## Calculated minimum direct gap and energy above the bulk for sheets that contain yttrium

For 14 sheets that contain yttrium, the minimum direct gap and energy above the bulk were calculated with PBE+D3(BJ) using VASP 6.6.1, and the results are given below.

| crystal | form | minimum direct gap (eV) | energy above the bulk (J/m²) |
|---|---|---|---|
| YBiSe2S | 2 layers | 0.795 | 0.43 |
| YBi2SbS6 | single layer | 1.616 | 0.33 |
| YScCl6 | 2 layers | 4.131 | 0.18 |
| Y2Se3 | single layer | 2.474 | 0.33 |
| LuYCl6 | 2 layers | 4.942 | 0.17 |
| Y2Bi2Te3Se3 | single layer | 1.605 | 0.45 |
| LaYGeI2 | single layer | 0.437 | 0.25 |
| YInTe2Cl2 | 2 layers | 1.455 | 0.23 |
| YCl3 | single layer | 5.001 | 0.16 |
| YInSe2S | 3 layers | 0.613 | 0.39 |
| YBr3 | single layer | 4.044 | 0.17 |
| YBiTe3 | single layer | 1.236 | 0.47 |
| YBiI6 | 2 layers | 2.994 | 0.21 |
| YIO | single layer | 3.933 | 0.30 |

YCl3 has the largest minimum direct gap in the table, 5.001 eV, and LaYGeI2 has the smallest, 0.437 eV. Crystals with a larger minimum direct gap mostly have a lower energy above the bulk. An exception is Y2Bi2Te3Se3, whose minimum direct gap of 1.605 eV is larger than that of LaYGeI2 (0.437 eV), while its energy above the bulk, 0.45 J/m², is higher than that of LaYGeI2, 0.25 J/m². The tendency also fails for Y2Se3 and YInTe2Cl2. Although Y2Se3 has the larger minimum direct gap, 2.474 eV against 1.455 eV for YInTe2Cl2, its energy above the bulk of 0.33 J/m² is higher than that of YInTe2Cl2, which is 0.23 J/m². On average, the minimum direct gap is 1.008 eV for the 3 crystals that contain sulfur and 2.932 eV for the rest.